**Summary of mean nearest-neighbour distance, surface energy and work function in films with (100) faces that contain bismuth**

Below are mean nearest-neighbour distance, surface energy and work function of 9 films with (100) faces that contain bismuth, all computed with PBEsol using the unnamed code.

| crystal | crystal structure | film | mean nearest-neighbour distance (Å) | surface energy (J/m²) | work function (eV) |
|---|---|---|---|---|---|
| Bi2SeO2(100) | I4/mmm | 5.8 Å | 2.39 | 0.851 | 4.262 |
| Ga3Bi2P(100) | Imm2 | 6.4 Å | 2.48 | 0.485 | 4.555 |
| ThBi2(100) | P4/nmm | 6.8 Å | 3.20 | 1.037 | 3.933 |
| InSnBi(100) | I4mm | 9.0 Å | 3.21 | 0.464 | 3.996 |
| AlGa4Bi5(100) | Imm2 | 6.7 Å | 2.74 | 0.433 | 4.353 |
| ThBiSe(100) | P4/nmm | 10.8 Å | 3.00 | 0.629 | 3.747 |
| NiBiP(100) | Pca2_1 | 9.0 Å | 2.36 | 0.420 | 4.193 |
| InTlBi2(100) | Pmma | 9.7 Å | 3.22 | 0.365 | 3.860 |
| Ni4BiAs3(100) | Imm2 | 7.3 Å | 2.34 | 0.925 | 4.776 |

The largest work function belongs to Ni4BiAs3(100) (4.776 eV), the smallest to ThBiSe(100) (3.747 eV). Where the mean nearest-neighbour distance is larger, the work function is usually smaller. An exception: Ga3Bi2P(100) has the larger mean nearest-neighbour distance (2.48 Å against 2.36 Å for NiBiP(100)) but a larger work function (4.555 eV against 4.193 eV). InSnBi(100) is another exception: its mean nearest-neighbour distance is larger than that of ThBiSe(100) (3.21 Å against 3.00 Å), yet its work function is larger (3.996 eV against 3.747 eV).